Table of density of states near the Fermi level and volume per atom for crystals of space group I4/mmm that contain germanium

Below are 12 crystals of space group I4/mmm that contain germanium. For each, the density of states near the Fermi level and volume per atom are given. The values come from PBEsol calculations in the unnamed code.

| crystal | DOS within 0.2 eV of the Fermi level (states/eV per atom) | volume per atom (Å³) |
|---|---|---|
| SrNi2Ge2 | 0.638 | 17.297 |
| ThNi2Ge2 | 0.571 | 16.406 |
| ThPt2Ge2 | 0.488 | 18.789 |
| YRh2Ge2 | 0.473 | 17.073 |
| ThPd2Ge2 | 0.458 | 18.471 |
| ThCu2Ge2 | 0.367 | 17.126 |
| Ir2Si2Ge | 0.367 | 15.808 |
| Pd2Si2Ge | 0.321 | 16.016 |
| CaAg2Ge2 | 0.291 | 19.839 |
| SrZn2Ge2 | 0.230 | 19.813 |
| NaZn2Ge2 | 0.192 | 18.657 |
| Zn3Ge2As2O2 | 0.073 | 15.310 |

No consistent relation between the density of states near the Fermi level and the volume per atom appears in this set. Of all entries, CaAg2Ge2 has the largest volume per atom: 19.839 Å³. At the other end is Zn3Ge2As2O2, with 15.310 Å³.